# Computed density of states near the Fermi level, mean nearest-neighbour distance and maximum zone-centre phonon frequency without LO shift for a set of crystals of space group P6_3/mmc

In this example, 16 crystals of space group P6_3/mmc are compared. Their density of states near the Fermi level, mean nearest-neighbour distance and maximum zone-centre phonon frequency without LO shift were calculated with LDA, using SIESTA. No calculation is needed for the mean atomic mass, since it follows from the formula of each crystal.

| crystal | mean atomic mass (u) | DOS within 0.2 eV of the Fermi level (states/eV per atom) | mean nearest-neighbour distance (Å) | max. phonon at Γ, no LO shift (cm⁻¹) |
|---|---|---|---|---|
| BaInP | 94.4 | 0.43 | 2.93 | 234 |
| NbTe2 | 116.0 | 0.82 | 2.78 | 264 |
| SrIrAs | 118.3 | 0.76 | 2.69 | 253 |
| SrRhAs | 88.5 | 0.91 | 2.69 | 264 |
| InSn2N | 91.6 | 0.35 | 2.62 | 201 |
| AgPbB | 108.6 | 0.20 | 2.54 | 517 |
| PdIrGe | 123.8 | 0.53 | 2.54 | 249 |
| Ir2Si | 137.5 | 0.47 | 2.49 | 372 |
| NiSiGe | 53.1 | 0.75 | 2.49 | 338 |
| TaS2 | 81.7 | 0.74 | 2.44 | 403 |
| AgGeB | 63.8 | 0.15 | 2.31 | 696 |
| Ti2AlC | 33.7 | 0.33 | 2.27 | 680 |
| InC | 63.4 | 0.47 | 2.20 | 508 |
| WMoN2 | 77.0 | 0.36 | 2.15 | 600 |
| NbC | 52.5 | 0.45 | 2.12 | 702 |
| TaC | 96.5 | 0.39 | 2.11 | 731 |

The highest maximum zone-centre phonon frequency without LO shift in the table is found for TaC (731 cm⁻¹), and the lowest maximum zone-centre phonon frequency without LO shift for InSn2N (201 cm⁻¹). A higher maximum zone-centre phonon frequency without LO shift mostly goes with a smaller mean nearest-neighbour distance in this table, but not in every case. Not all crystals follow the trend, as NbTe2 and InSn2N show. The maximum zone-centre phonon frequency without LO shift is higher for NbTe2 (264 cm⁻¹ versus 201 cm⁻¹), but the mean nearest-neighbour distance of NbTe2, 2.78 Å, is larger than that of InSn2N, 2.62 Å.